### Germanium-doped crystals: calculated change in volume per atom and distance to the site's neighbours

For 15 germanium-doped crystals, the table lists the change in volume per atom and distance to the site's neighbours as computed with rigid-ion Morse. I ran all calculations in LAMMPS 22 Jul 2025.

```json
[
  {"crystal": "Li2SiO3", "crystal structure": "Cmc2_1", "defect": "Ge-doped, cell of 36 atoms", "change in volume (%)": 1.709, "mean distance to neighbours (Å)": 1.707},
  {"crystal": "TiO2", "crystal structure": "P4_2/mnm", "defect": "Ge-doped, cell of 24 atoms", "change in volume (%)": -1.321, "mean distance to neighbours (Å)": 1.918},
  {"crystal": "SnO2", "crystal structure": "Pa-3", "defect": "Ge-doped, cell of 48 atoms", "change in volume (%)": -1.282, "mean distance to neighbours (Å)": 1.957},
  {"crystal": "Mg2SiSnO6", "crystal structure": "R3", "defect": "Ge-doped, cell of 70 atoms", "change in volume (%)": 0.505, "mean distance to neighbours (Å)": 1.888},
  {"crystal": "CaLi2SiO4", "crystal structure": "I-42m", "defect": "Ge-doped, cell of 32 atoms", "change in volume (%)": 1.528, "mean distance to neighbours (Å)": 1.699},
  {"crystal": "Ca2SnO4", "crystal structure": "Pbam", "defect": "Ge-doped, cell of 56 atoms", "change in volume (%)": -1.133, "mean distance to neighbours (Å)": 1.935},
  {"crystal": "Ba2SnO4", "crystal structure": "I4/mmm", "defect": "Ge-doped, cell of 35 atoms", "change in volume (%)": -2.284, "mean distance to neighbours (Å)": 1.938},
  {"crystal": "Ba3SiO5", "crystal structure": "I4/mcm", "defect": "Ge-doped, cell of 72 atoms", "change in volume (%)": 0.488, "mean distance to neighbours (Å)": 1.689},
  {"crystal": "ZrO2", "crystal structure": "rutile", "defect": "Ge-doped, cell of 24 atoms", "change in volume (%)": -3.194, "mean distance to neighbours (Å)": 1.956},
  {"crystal": "SiO2", "crystal structure": "Fddd", "defect": "Ge-doped, cell of 36 atoms", "change in volume (%)": 1.611, "mean distance to neighbours (Å)": 1.709},
  {"crystal": "MgZnSnO4", "crystal structure": "Imma", "defect": "Ge-doped, cell of 28 atoms", "change in volume (%)": -2.479, "mean distance to neighbours (Å)": 1.730},
  {"crystal": "ZrSiO4", "crystal structure": "I4_1/a", "defect": "Ge-doped, cell of 48 atoms", "change in volume (%)": 0.832, "mean distance to neighbours (Å)": 1.723},
  {"crystal": "Si3SnO8", "crystal structure": "C2", "defect": "Ge-doped, cell of 24 atoms", "change in volume (%)": 8.200, "mean distance to neighbours (Å)": 1.715},
  {"crystal": "Al2SiO5", "crystal structure": "P-1", "defect": "Ge-doped, cell of 32 atoms", "change in volume (%)": 1.557, "mean distance to neighbours (Å)": 1.700},
  {"crystal": "MnSnO3", "crystal structure": "R3c", "defect": "Ge-doped, cell of 40 atoms", "change in volume (%)": -1.860, "mean distance to neighbours (Å)": 1.931}
]
```

I find the largest distance to the site's neighbours for Ge-doped SnO2 and the smallest for Ge-doped Ba3SiO5, at 1.957 Å and 1.689 Å respectively. I observe a tendency for the change in volume per atom to decrease as the distance to the site's neighbours increases, with some exceptions.

Compare Ge-doped Si3SnO8 and Ge-doped Ba3SiO5. The distance to the site's neighbours of Ge-doped Si3SnO8 is larger (1.715 Å against 1.689 Å), but its change in volume per atom is larger (8.200 % against 0.488 %), contrary to the tendency. The mean distance to the site's neighbours is 1.729 Å for the 8 crystals that contain silicon and 1.909 Å for those that do not. For Ge-doped ZrSiO4 and Ge-doped Si3SnO8, the changes in volume per atom (0.832 % and 8.200 %) differ clearly, although the distances to the site's neighbours (1.723 Å and 1.715 Å) are nearly the same.